Below are calculated lattice parameter a and formation energy for 14 crystals with the spinel structure. The values come from PET-OMAD-S calculations run in UPET 0.3.1. The mean atomic mass is not a result of the calculations. It follows from the formula.

```
crystal,a (Å),formation energy (eV/atom),mean atomic mass (u)
Y2CdSe4,11.61,-1.507,86.6
Lu2CdS4,10.97,-1.524,84.4
Zr2CuSe4,10.78,-1.115,80.3
Y2ZnSe4,11.35,-1.503,79.9
In2HgS4,10.88,-0.514,79.8
Lu2ZnS4,10.68,-1.554,77.7
Lu2MgS4,10.87,-1.754,71.8
ZnIn2S4,10.58,-0.660,60.5
MgIn2S4,10.76,-0.853,54.6
Sc2ZnS4,10.40,-1.644,40.5
MgSc2S4,10.58,-1.836,34.6
MgAl2S4,10.15,-1.235,29.5
ZrSi2N4,8.26,-1.075,29.1
Si2GeN4,7.89,-0.888,26.4
```

Crystals with a larger lattice parameter a tend to have a higher mean atomic mass as well. Compare In2HgS4 and Zr2CuSe4: lattice parameter a 10.88 Å and 10.78 Å, mean atomic mass 79.8 u and 80.3 u. Despite the larger lattice parameter a, In2HgS4 has the lower mean atomic mass. Of the entries, 3 contain selenium. Their mean lattice parameter a is 11.25 Å, compared with 10.18 Å for the remainder.